Listed below are 9 point defects in crystals that contain gallium together with their distance to the site's neighbours, substitution energy and change in volume per atom. These quantities were computed at the HSE06 level, and the unnamed code was used for all calculations.

| crystal | crystal structure | defect | mean distance to neighbours (Å) | substitution energy (eV) | change in volume (%) |
|---|---|---|---|---|---|
| Ga5Ni | I4/mcm | Pt-doped, cell of 24 atoms | 2.652 | -1.1 | 2.13 |
| Ti10Ga6C | P-31m | Ge-doped, cell of 51 atoms | 2.825 | -0.8 | -0.19 |
| Nb2GaC | P6_3/mmc | Al-doped, cell of 32 atoms | 2.978 | 0.1 | 0.01 |
| GaTe | rock salt | Sn-doped, cell of 54 atoms | 3.039 | 0.3 | 0.99 |
| La2GaIn | P4/mmm | Cu-doped, cell of 32 atoms | 3.248 | 1.0 | -0.07 |
| Ta2GaC | P6_3/mmc | W-doped, cell of 32 atoms | 2.139 | 1.4 | -0.40 |
| Ga2S3 | P6_1 | As-doped, cell of 30 atoms | 2.432 | 2.0 | 0.70 |
| Al2GaCo3 | P4/mmm | Hg-doped, cell of 24 atoms | 2.569 | 2.4 | 2.87 |
| La3GaO | Pm-3m | N-doped, cell of 35 atoms | 2.485 | 2.5 | 0.50 |

No consistent trend linking the change in volume per atom to the substitution energy can be identified from the values listed. When the crystals are grouped, the 3 that contain carbon show a mean change in volume per atom of -0.19 %, while the remainder show 1.19 %. The change in volume per atom ranges from -0.40 % for W-doped Ta2GaC to 2.87 % for Hg-doped Al2GaCo3.